### Crystals of space group Imma that contain zinc: calculated lattice parameter a, lattice parameter b and band gap

This table records the calculated lattice parameter a, lattice parameter b and band gap for 8 crystals of space group Imma that contain zinc. All calculations were done with PBEsol in SIESTA.

| crystal | a (Å) | b (Å) | band gap (eV) |
|---|---|---|---|
| LaZn2 | 4.5483 | 7.4143 | 0.000 |
| YZnIn | 5.4947 | 5.8478 | 0.000 |
| ZnSnO2 | 5.4880 | 5.5574 | 1.321 |
| ScZnAlO4 | 5.8633 | 6.0571 | 3.463 |
| InGaZnO4 | 6.0693 | 6.2092 | 1.596 |
| MgZnSiO4 | 5.7103 | 5.7877 | 3.134 |
| YZnSn | 5.4184 | 5.9559 | 0.000 |
| MgZnGeO4 | 5.8678 | 5.9247 | 1.828 |

In this set, the lattice parameter a was largest for InGaZnO4, with 6.0693 Å, and smallest for LaZn2, with 4.5483 Å. Crystals with a larger band gap mostly had a larger lattice parameter a as well.

ScZnAlO4 did not follow this tendency. Its band gap was larger than that of InGaZnO4 (3.463 eV against 1.596 eV), yet its lattice parameter a was smaller, at 5.8633 Å against 6.0693 Å. Splitting the table gave a mean lattice parameter a of 5.7997 Å for the 5 crystals that contain oxygen and of 5.1538 Å for the rest. Whether all of these crystals can be made was not settled by these calculations. Some of them exist only on paper.